# Calculated density, mean nearest-neighbour distance, minimum optical phonon frequency and maximum zone-centre phonon frequency without LO shift for crystals of space group Fm-3m

For 10 crystals of space group Fm-3m, density, mean nearest-neighbour distance, minimum optical phonon frequency and maximum zone-centre phonon frequency without LO shift were calculated with PET-MAD-S 1.6, using UPET. The table gives the results.

```
crystal    density (g/cm³)  mean nearest-neighbour distance (Å)  min. optical phonon at Γ (cm⁻¹)  max. phonon at Γ, no LO shift (cm⁻¹)
Ca3Al                  2.0                               3.4323                              123                                   200
AlRe3                 16.8                               2.6566                              101                                   315
Na6I3N                 2.9                               2.6595                              −67                                   438
Nb3W                  10.9                               2.8359                              125                                   194
Sr2VAlO6               5.3                               2.0468                              146                                   813
K6NCl3                 1.7                               2.9085                              −79                                   346
CaMoPb2O6              7.6                               2.1450                             −200                                   850
ZrZn3                  7.5                               2.7481                              142                                   205
Na2PbClF6              3.2                               2.3876                             −126                                   490
Rb2PbClF6              4.0                               2.3983                              −91                                   494
```

Of all entries, CaMoPb2O6 shows the highest maximum zone-centre phonon frequency without LO shift (850 cm⁻¹) and Nb3W the lowest (194 cm⁻¹). Sorting by mean nearest-neighbour distance brings out an inverse trend. A larger mean nearest-neighbour distance generally means a lower maximum zone-centre phonon frequency without LO shift. The tendency does not always hold. For K6NCl3, the mean nearest-neighbour distance is larger than for ZrZn3 (2.9085 Å against 2.7481 Å), and still its maximum zone-centre phonon frequency without LO shift is higher (346 cm⁻¹ against 205 cm⁻¹). Averaged over the 3 crystals that contain lead, the maximum zone-centre phonon frequency without LO shift comes to 611 cm⁻¹. Over the others it comes to 359 cm⁻¹. Phonon frequencies below zero in the table are imaginary ones. Their presence means that this form of the structure is not stable.